**Computed density and lattice parameter a for a set of crystals of space group I4/mcm that contain fluorine**

We report the density and lattice parameter a of 6 crystals of space group I4/mcm that contain fluorine, calculated at the PET-OMAD-S level with UPET 0.3.1. The mean atomic mass requires no calculation, as it is fixed by the chemical formula.

| crystal | density (g/cm³) | mean atomic mass (u) | a (Å) |
|---|---|---|---|
| KBrF4 | 3.0 | 32.5 | 6.195 |
| CsHF2 | 4.0 | 43.0 | 6.109 |
| KAuF4 | 5.0 | 52.0 | 6.043 |
| KHF2 | 2.4 | 19.5 | 5.628 |
| NaHF2 | 2.6 | 15.5 | 5.195 |
| LiHF2 | 2.5 | 11.5 | 4.873 |

The lattice parameter a is largest for KBrF4, at 6.195 Å, and smallest for LiHF2, at 4.873 Å. In broad terms, the lattice parameter a tends to be larger where the mean atomic mass is higher. KAuF4 and KBrF4 run counter to this tendency. The mean atomic mass of KAuF4 (52.0 u) exceeds that of KBrF4 (32.5 u), whereas the lattice parameter a of KAuF4 (6.043 Å) is smaller than that of KBrF4 (6.195 Å). Along the series LiHF2 4.873 Å, NaHF2 5.195 Å, KHF2 5.628 Å, in which a single element is replaced by the one below it in its group, the lattice parameter a increases at every step. A mean lattice parameter a of 5.955 Å is obtained for the 3 crystals that contain potassium, as opposed to 5.392 Å for the rest of the set.